Calculated mean nearest-neighbour distances for crystals of two elements

The table lists mean nearest-neighbour distances for 16 crystals of two elements, calculated with PBE in GPAW 26.7.0. Mean atomic mass needs no calculation. The formula fixes it.

\begin{tabular}{lrr}
\hline
crystal & mean atomic mass (u) & mean nearest-neighbour distance (Å) \\
\hline
Sb7As (R3m) & 115.9 & 2.845 \\
TiZn2 (P6\_3/mmc) & 59.5 & 2.631 \\
MnTe (NiAs type) & 91.3 & 2.838 \\
BiSb (P2\_1/m) & 165.4 & 2.988 \\
Fe3W (Fm-3m) & 87.8 & 2.537 \\
NbFe (CsCl type) & 74.4 & 2.659 \\
AuPt (Cmmm) & 196.0 & 2.827 \\
In3Ni2 (P-3m1) & 92.4 & 2.655 \\
Si3Sn (P-3m1) & 50.7 & 2.436 \\
Si3Sn (P3) & 50.7 & 2.431 \\
InSb (P4/mmm) & 118.3 & 3.328 \\
HfO2 (P2\_1/c) & 70.2 & 2.094 \\
LuPd2 (I4/mmm) & 129.3 & 2.902 \\
Al13Os4 (C2/m) & 65.4 & 2.564 \\
Si3C (Fmm2) & 24.1 & 1.954 \\
Mg3N (P6\_322) & 21.7 & 2.184 \\
\hline
\end{tabular}

The mean atomic mass and the mean nearest-neighbour distance tend to increase together across the table. AuPt and InSb go against this: AuPt has the higher mean atomic mass (196.0 u against 118.3 u), yet its mean nearest-neighbour distance is smaller, 2.827 Å against 3.328 Å. InSb has the largest mean nearest-neighbour distance in the table, 3.328 Å, and Si3C the smallest, 1.954 Å.